### Mean nearest-neighbour distance, minimum direct gap, electron affinity and ionisation energy for a set of films with (001) faces

The table below gives calculated values of the mean nearest-neighbour distance, minimum direct gap, electron affinity and ionisation energy for 9 films with (001) faces. All calculations used PBEsol as implemented in VASP.

```
crystal        crystal structure                    film  mean nearest-neighbour distance (Å)  minimum direct gap (eV)  electron affinity (eV)  ionisation energy (eV)
Li2PtF6(001)            P4_2/mnm                  13.7 Å                               1.9435                    2.316                   4.606                   6.919
MgSe(001)              rock salt                  10.9 Å                               2.6649                    2.302                   3.390                   5.400
YAsO4(001)                I4_1/a                  11.1 Å                               1.8127                    3.701                   3.728                   7.411
La2SO6(001)                 C2/c                  15.9 Å                               1.8550                    4.107                   0.957                   4.902
SnO2(001)                 rutile                   4.8 Å                               1.9726                    0.773                   5.761                   6.247
Ta2O5(001)                  C2/c                   5.4 Å                               1.8319                    2.700                   4.888                   7.504
HfSnO4(001)               P2_1/c                   8.0 Å                               2.0025                    2.340                   4.257                   6.597
InCl(001)                      –  9 Å, In at the surface                               2.7901                    1.848                   3.438                   5.147
Al2Ge2O7(001)               C2/c                   4.6 Å                               1.7010                    3.293                   3.320                   6.605
```

Among the crystals listed, the largest mean nearest-neighbour distance is found for InCl(001), at 2.7901 Å, while Al2Ge2O7(001) has the smallest, at 1.7010 Å. There is a clear tendency for the minimum direct gap to be smaller in crystals whose mean nearest-neighbour distance is larger. Exceptions do occur. MgSe(001) has a larger mean nearest-neighbour distance than SnO2(001) (2.6649 Å against 1.9726 Å), yet its minimum direct gap is larger (2.302 eV against 0.773 eV). SnO2(001) and HfSnO4(001) have nearly the same mean nearest-neighbour distance (1.9726 Å and 2.0025 Å) but clearly different minimum direct gaps (0.773 eV and 2.340 eV).